### Calculated minimum direct gap and formation energy in crystals that contain tellurium

Calculations with PBE in GPAW 26.7.0 gave minimum direct gap and formation energy for 13 crystals that contain tellurium. The table collects the results. The mean atomic mass is taken from the formula, not from the calculations.

```
crystal	mean atomic mass (u)	minimum direct gap (eV)	formation energy (eV/atom)
BiSb3Te4Se2 (Cm)	124.26	0.5	-0.186
MgBeTe4 (P2_1/c)	90.62	0.6	-0.273
SnPbTeS (R3m)	121.39	0.3	-0.388
Pb3Te2Se (P-6m2)	159.30	0.7	-0.402
Zn4HgTe5 (Imm2)	110.01	0.6	-0.406
Zn2Pb2TeS3 (P3m1)	96.12	1.3	-0.466
Pb6TeSe3S2 (Cm)	139.32	0.9	-0.474
Ga2TeS2 (I4_1md)	66.23	2.1	-0.579
Zn6Te2SeS3 (P3m1)	68.55	0.2	-0.628
Ba6GeTeN2 (P-6m2)	105.22	0.4	-0.715
Mg2Zn2TeSe3 (P3m1)	67.99	0.7	-0.851
Li2Al2TeSe3 (C2)	54.04	2.6	-0.991
Mg8Te3Se2S3 (Pm)	51.96	1.7	-1.144
```

At -0.186 eV/atom, BiSb3Te4Se2 has the highest formation energy in the table. At the other end stands Mg8Te3Se2S3, with -1.144 eV/atom. Where the formation energy is higher, the mean atomic mass is usually higher too. The tendency fails for MgBeTe4 and Pb6TeSe3S2. The formation energy is -0.273 eV/atom for MgBeTe4 and -0.474 eV/atom for Pb6TeSe3S2. The mean atomic mass is 90.62 u for MgBeTe4 and 139.32 u for Pb6TeSe3S2, so that of MgBeTe4 is lower.